### Calculated density of states near the Fermi level and work function of films that contain platinum

I used the unnamed code with r2SCAN+SOC to calculate the density of states near the Fermi level and work function for 12 films that contain platinum. The table gives the values I obtained. For the geometry of each crystal I used structures relaxed earlier with PBE.

```
crystal	crystal structure	film	DOS within 0.2 eV of the Fermi level (states/eV per atom)	work function (eV)
PtRh(101)	P4/mmm	6.8 Å	1.87	5.41
VNiPt(010)	Imm2	5.5 Å	1.57	4.53
LaInPt(10-10)	P-62m	13.4 Å	0.73	2.93
TaPtWSi2Ge(100)	–	8 Å, Pt at the surface	0.61	4.83
Ti3Ni2PtGe6(110)	–	10 Å, Pt at the surface	0.60	4.60
Pt3Te4Se2(010)	Cm	6.0 Å	0.52	5.22
PtBi2(10-10)	P31m	17.3 Å	0.49	4.22
Pt2W10Si15Ge3(010)	–	12 Å, Pt at the surface	0.44	4.79
NiPtSi2(010)	Pmc2_1	17.6 Å	0.41	4.74
Pt2SiGe(010)	Pmc2_1	18.3 Å	0.36	4.71
Ni2Pt2SiGe3(010)	–	11 Å, Si at the surface	0.36	4.95
NiPtGe2(010)	–	11 Å, Ge at the surface	0.36	4.79
```

As far as this table shows, the work function does not follow the density of states near the Fermi level in any obvious way. The mean density of states near the Fermi level is 0.45 states/eV per atom among the 6 crystals that contain germanium and 0.93 states/eV per atom among those that do not.